Using UPET 0.3.1, PET-OMAD-S calculations were carried out for 16 point defects in crystals that contain carbon. The table holds their calculated change in volume per atom and distance to the site's neighbours.

| crystal | crystal structure | defect | change in volume (%) | mean distance to neighbours (Å) |
|---|---|---|---|---|
| NbSi3C4 | P3m1 | N-doped, cell of 32 atoms | -0.664 | 1.999 |
| TaSiC2 | P6_3mc | N-doped, cell of 48 atoms | -0.355 | 2.021 |
| MgNi3C | Pm-3m | P-doped, cell of 40 atoms | 3.738 | 2.113 |
| Si2GeC | R3m | 12.5% Al, +0.5% biaxial strain in the (0001) plane | 1.046 | 2.137 |
| Ta2C | CdI2 type | W-doped, cell of 27 atoms | -0.599 | 2.151 |
| TaNbC2 | C2/m | 25% Mo | -0.827 | 2.227 |
| Hf2TiCN2 | I4mm | W-doped, cell of 30 atoms | 0.141 | 2.242 |
| Si6GeSn2C7 | P3m1 | 14.3% P | 7.510 | 2.243 |
| Ti8C5 | R-3m | 12.5% Zr | 4.058 | 2.255 |
| Si3C | P-4m2 | 16.7% P, +1.2% biaxial strain in the (001) plane | -2.651 | 2.255 |
| Ti2CN | Pmmn | 6.25% Pb | 3.809 | 2.257 |
| ZrTaC2 | P4/mmm | Ti-doped, −1.6% biaxial strain in the (001) plane, cell of 32 atoms | -0.105 | 2.257 |
| Si4Ge2C | Cm | 8.33% Ga | 0.024 | 2.354 |
| Ti3Ta3Al2C4 | P3m1 | 8.33% Ag | 0.411 | 2.430 |
| Si4Ge2SnC3 | R3m | Sb-doped, cell of 40 atoms | 1.457 | 2.483 |
| MgSc6CdC2 | Fm-3m | Sn-doped, cell of 40 atoms | -0.553 | 3.169 |

In this set, the distance to the site's neighbours did not follow the change in volume per atom in any clear way. Of all entries, Sn-doped MgSc6CdC2 gave the largest distance to the site's neighbours (3.169 Å) and N-doped NbSi3C4 the smallest (1.999 Å).